Table of density, formation energy and lattice parameter a for crystals of space group P2_1 that contain silicon

For 14 crystals of space group P2_1 that contain silicon, the density, formation energy and lattice parameter a listed here were obtained from calculations with PET-OMat-S, carried out in UPET. The mean atomic mass is not a result of the calculations. It follows directly from the chemical formula.

| crystal | density (g/cm³) | mean atomic mass (u) | formation energy (eV/atom) | a (Å) |
|---|---|---|---|---|
| FePtSiGe | 10.552 | 88 | -0.28 | 4.64 |
| PdRuSiGe | 8.985 | 77 | -0.42 | 4.87 |
| CoReSi2 | 9.869 | 75 | -0.37 | 4.70 |
| NiPdSiGe | 7.600 | 66 | -0.31 | 4.55 |
| FePdSiGe | 8.119 | 66 | -0.28 | 4.75 |
| FeNiSiGe | 7.526 | 54 | -0.32 | 4.54 |
| Fe2SiGe | 7.486 | 53 | -0.27 | 4.54 |
| Mn2SiGe | 6.967 | 53 | -0.28 | 4.65 |
| FeMoSi2 | 6.668 | 52 | -0.34 | 4.71 |
| CrMoSi2 | 6.324 | 51 | -0.29 | 4.75 |
| NbMnSi2 | 5.964 | 51 | -0.35 | 4.82 |
| CoNiSi2 | 6.508 | 43 | -0.52 | 4.45 |
| VFeSi2 | 5.537 | 41 | -0.43 | 4.63 |
| Zn2SiGeN4 | 5.357 | 36 | -0.54 | 5.40 |

At the upper end of the range in lattice parameter a stands Zn2SiGeN4, with 5.40 Å. At the lower end stands CoNiSi2, with 4.45 Å. Within this set of crystals, the formation energy shows no evident dependence on the lattice parameter a.

The mean lattice parameter a is 4.51 Å for the 3 crystals that contain nickel, as against 4.77 Å for the rest of the table. As one element moves down its group, the lattice parameter a varies without a consistent direction: FeNiSiGe 4.54 Å, FePdSiGe 4.75 Å, FePtSiGe 4.64 Å.

Calculations of this kind do not show whether all of these crystals can be made, and some of them exist only on paper.